### Table of effective electron mass, volume per atom and lattice parameter c for crystals of space group I-42m that contain oxygen

Below are 10 crystals of space group I-42m that contain oxygen with their effective electron mass, volume per atom and lattice parameter c. Each value was calculated in CP2K with PBEsol.

| crystal | electron mass (mₑ) | volume per atom (Å³) | c (Å) |
|---|---|---|---|
| HfSn3O8 | 0.202 | 11.7 | 10.82 |
| NaLaSn2O6 | 0.268 | 13.3 | 8.33 |
| BaZr2PbO6 | 0.423 | 14.6 | 8.42 |
| Zr3HfO8 | 0.781 | 11.1 | 10.36 |
| Li3NbO8 | 0.863 | 10.6 | 7.98 |
| NaLaHf2O6 | 0.914 | 13.0 | 8.21 |
| Cs3NbO8 | 1.687 | 19.1 | 8.30 |
| Rb2KNbO8 | 2.220 | 16.1 | 7.83 |
| Na3NbO8 | 2.226 | 12.5 | 7.75 |
| Rb2KVO8 | 3.419 | 15.4 | 7.66 |

Among these crystals, the effective electron mass of Rb2KVO8 is largest, at 3.419 mₑ. The effective electron mass of HfSn3O8 is smallest, at 0.202 mₑ. As a rule of thumb, a larger lattice parameter c comes with a smaller effective electron mass in this table. Some crystals do not follow it.

One exception is Zr3HfO8. It has a larger lattice parameter c than NaLaSn2O6 (10.36 Å against 8.33 Å), but its effective electron mass is larger (0.781 mₑ against 0.268 mₑ). NaLaSn2O6 and Cs3NbO8 are close in lattice parameter c, with 8.33 Å and 8.30 Å. Still, their values of effective electron mass are far apart, 0.268 mₑ and 1.687 mₑ.